Calculated formation energy, mean nearest-neighbour distance and density of crystals that contain gold

Calculations with PBE in the unnamed code were made for 13 crystals that contain gold, and the formation energy, mean nearest-neighbour distance and density obtained from them are listed below.

```
crystal       structure  formation energy (eV/atom)  mean nearest-neighbour distance (Å)  density (g/cm³)
Li4AgAuF10         Amm2                     -1.9738                                1.889              3.6
AgAu3As4O12          C2                     -0.7125                                1.773              4.6
In2Ag5AuO4           Pm                     -0.1795                                2.112              7.1
AuGe2SbTe5         P3m1                     -0.0427                                2.948              7.2
Mn6AlAuC2        P4/mmm                     -0.1404                                2.086              8.3
Al5Ga3Au4         P-42m                     -0.3506                                2.627              8.3
LiAuO            I4/mmm                     -0.9886                                2.022              8.8
Au4N3F3              C2                      0.3989                                2.042              9.5
In2AgAu5O4           Pm                     -0.1191                                2.100              9.5
Sc2TaNbAgAu          Cm                     -0.0979                                2.964              9.6
Cu2Au4Pd3Sb3       P3m1                      0.0776                                2.634             10.5
Mn2Au            I4/mmm                      0.1745                                2.713             11.1
Au5W3             Im-3m                      0.7269                                2.815             18.6
```

The highest density in the table was that of Au5W3, 18.6 g/cm³, and the lowest was that of Li4AgAuF10, 3.6 g/cm³. Where the formation energy was higher, the density was mostly higher too. An exception was found in In2Ag5AuO4 and LiAuO. Although the formation energy was higher for In2Ag5AuO4 (-0.1795 eV/atom) than for LiAuO (-0.9886 eV/atom), the density of In2Ag5AuO4 was lower: 7.1 g/cm³ against 8.8 g/cm³. A further exception was AuGe2SbTe5. Its formation energy (-0.0427 eV/atom) was higher than that of In2AgAu5O4 (-0.1191 eV/atom), yet its density (7.2 g/cm³) was lower than the 9.5 g/cm³ found for In2AgAu5O4. Crystals that contain silver, of which there were 5, had a mean density of 6.9 g/cm³, compared with 10.3 g/cm³ for all others.